Here we look at 8 crystals of four elements. For each one, the density, minimum optical phonon frequency, volume per atom and maximum zone-centre phonon frequency without LO shift were calculated with SevenNet-l3i5, using SevenNet.

| crystal | structure | density (g/cm³) | min. optical phonon at Γ (cm⁻¹) | volume per atom (Å³) | max. phonon at Γ, no LO shift (cm⁻¹) |
|---|---|---|---|---|---|
| Ga2CdSnO6 | P-6m2 | 5.87 | −186.45 | 13.20 | 633.83 |
| ZrHfNb2O8 | P422 | 7.12 | 63.34 | 11.34 | 638.99 |
| AlNiBi2O6 | P4/mmm | 9.06 | −192.76 | 10.99 | 657.20 |
| Mg2ZnGeO4 | P4mm | 4.24 | 61.66 | 12.27 | 546.04 |
| Sc2GaInS6 | P-3m1 | 3.39 | −83.22 | 22.89 | 390.26 |
| Mg5TeSe2S2 | Imm2 | 2.95 | 50.87 | 26.54 | 333.10 |
| Cd2Hg2SeS3 | Cm | 6.03 | 24.63 | 27.58 | 261.58 |
| RbLaTiO4 | I4mm | 4.66 | −133.55 | 17.10 | 865.60 |

The largest volume per atom in this table is that of Cd2Hg2SeS3, 27.58 Å³, while the smallest is that of AlNiBi2O6, 10.99 Å³. In most cases, a crystal whose volume per atom is larger has a lower maximum zone-centre phonon frequency without LO shift. Compared with ZrHfNb2O8, RbLaTiO4 has the larger volume per atom (17.10 Å³ against 11.34 Å³), yet its maximum zone-centre phonon frequency without LO shift of 865.60 cm⁻¹ is higher than the 638.99 cm⁻¹ of ZrHfNb2O8. Among the crystals in the table, 3 contain sulfur. Their mean volume per atom is 25.67 Å³, whereas the mean for the others is 12.98 Å³. Look out for any negative numbers in this table. By convention, a negative phonon frequency represents an imaginary one, and that means the structure is not stable as it stands.